Calculated distance to the site's neighbours, substitution energy and change in volume per atom of lithium-doped crystals

Below, 14 lithium-doped crystals are listed together with their distance to the site's neighbours, substitution energy and change in volume per atom. All values were obtained from calculations with PBEsol in VASP 6.6.1.

```
crystal    crystal structure                      defect  mean distance to neighbours (Å)  substitution energy (eV)  change in volume (%)
Mg3ZnS4                P-6m2  Li-doped, cell of 32 atoms                             2.59                      -0.1                  0.43
MgTiAl2O6              P-3m1  Li-doped, cell of 40 atoms                             2.10                       4.0                  0.18
PtTe               NiAs type  Li-doped, cell of 32 atoms                             2.82                      -1.1                  0.11
Na2Ta4O11               R-3c  Li-doped, cell of 34 atoms                             2.54                       0.0                  0.08
Cu2ZnSnS4                I-4  Li-doped, cell of 32 atoms                             2.36                      -0.5                 -0.06
CuPd               CsCl type  Li-doped, cell of 32 atoms                             2.56                      -0.6                 -0.14
InGaZnO4                 R3m  Li-doped, cell of 28 atoms                             2.02                       0.9                 -0.57
MgZnCd2O4               P3m1  Li-doped, cell of 32 atoms                             2.05                       3.2                 -0.59
MgAg3                 I4/mmm  Li-doped, cell of 32 atoms                             2.86                       0.2                 -0.66
Mg                       fcc  Li-doped, cell of 27 atoms                             3.15                      -0.1                 -0.66
MgCdTe2                P-4m2  Li-doped, cell of 32 atoms                             2.71                       1.0                 -0.89
ZnNi2O4               I4_1/a  Li-doped, cell of 28 atoms                             1.97                      -0.9                 -1.02
NaCdP                 P6_3mc  Li-doped, cell of 24 atoms                             2.45                       0.0                 -1.31
Na3ClO                 Pm-3m  Li-doped, cell of 40 atoms                             1.92                      -0.5                 -1.42
```

Among the crystals listed, Li-doped MgTiAl2O6 has the highest substitution energy, at 4.0 eV, and Li-doped PtTe the lowest, at -1.1 eV. The distance to the site's neighbours shows no clear dependence on the substitution energy among these crystals. The 6 crystals that contain magnesium have a mean substitution energy of 1.4 eV, against -0.3 eV for the remaining ones. Neutral defects are assumed throughout, and their energies are referred to the pure elements, with which atoms are exchanged.